**Density of states near the Fermi level and Fermi velocity for a set of crystals of space group Cmmm**

This file holds density of states near the Fermi level and Fermi velocity for 12 crystals of space group Cmmm. The values come from revPBE calculations run in FLEUR MaX-R8.1. The crystal structures were relaxed with PBE before these calculations. The column for mean atomic mass is taken from the formula. No calculation was needed for it.

| crystal | DOS within 0.2 eV of the Fermi level (states/eV per atom) | mean atomic mass (u) | mean Fermi velocity (×10⁵ m/s) |
|---|---|---|---|
| In3Sn | 0.46 | 116 | 9.72 |
| HfSi | 0.47 | 103 | 4.99 |
| ZrSi | 0.47 | 60 | 4.31 |
| NbAl | 0.48 | 60 | 5.16 |
| NbSi | 0.52 | 60 | 7.16 |
| AlMo | 0.58 | 61 | 6.15 |
| TiSi | 0.59 | 38 | 4.32 |
| TaW | 0.76 | 182 | 6.30 |
| Fe2CoNi | 0.90 | 57 | 2.98 |
| CoNiPt2 | 1.25 | 127 | 3.01 |
| CoNiPd2 | 1.42 | 83 | 2.46 |
| TiTa3 | 1.66 | 148 | 3.32 |

The Fermi velocity is highest for In3Sn and lowest for CoNiPd2. The values are 9.72 ×10⁵ m/s and 2.46 ×10⁵ m/s. The table shows a trend. Where the density of states near the Fermi level is higher, the Fermi velocity is mostly lower.

The trend does not hold for TaW and ZrSi. Density of states near the Fermi level: 0.76 states/eV per atom for TaW, 0.47 states/eV per atom for ZrSi. Fermi velocity: 6.30 ×10⁵ m/s for TaW, 4.31 ×10⁵ m/s for ZrSi. So TaW has the higher density of states near the Fermi level, but its Fermi velocity is higher. 3 crystals in the table contain cobalt. Their mean Fermi velocity is 2.82 ×10⁵ m/s, against 5.71 ×10⁵ m/s for the rest. Replacing one element by the next one down its group does not move the Fermi velocity steadily in one direction: TiSi 4.32 ×10⁵ m/s, ZrSi 4.31 ×10⁵ m/s, HfSi 4.99 ×10⁵ m/s.